Phosphorus-doped crystals: change in volume per atom and distance to the site's neighbours

Using SevenNet-l3i5 in SevenNet, the change in volume per atom and distance to the site's neighbours were calculated for 9 phosphorus-doped crystals, and the results are tabulated below.

\begin{tabular}{lrrrr}
\hline
crystal & crystal structure & defect & change in volume (\%) & mean distance to neighbours (Å) \\
\hline
OsB2 & Pmmn & P-doped, cell of 24 atoms & 2.7 & 2.04 \\
SrPd3O4 & Pm-3n & P-doped, cell of 32 atoms & 2.5 & 2.18 \\
Si5SnC6 & P3m1 & P-doped, cell of 36 atoms & 2.5 & 2.22 \\
Mg2Zn2SeS3 & P3m1 & P-doped, cell of 32 atoms & -0.4 & 2.33 \\
Ti2N2O & Cmc2\_1 & P-doped, cell of 30 atoms & 0.7 & 2.35 \\
TaNbN2 & Pmm2 & P-doped, cell of 32 atoms & 2.2 & 2.38 \\
MgZn2Cd2S5 & R3m & P-doped, cell of 40 atoms & 0.8 & 2.42 \\
Ge & diamond & P-doped, cell of 32 atoms & -0.5 & 2.44 \\
ZnCdAs4 & F222 & P-doped, cell of 24 atoms & -0.9 & 2.46 \\
\hline
\end{tabular}

Where the change in volume per atom is larger, the distance to the site's neighbours is mostly smaller. P-doped TaNbN2 and P-doped Mg2Zn2SeS3 run against this: P-doped TaNbN2 has the larger change in volume per atom (2.2 % against -0.4 %), yet its distance to the site's neighbours is larger, 2.38 Å against 2.33 Å. Averaged over the 3 crystals that contain zinc, the change in volume per atom is -0.2 %. The remaining crystals average 1.7 %. Values of change in volume per atom range from -0.9 % for P-doped ZnCdAs4 to 2.7 % for P-doped OsB2.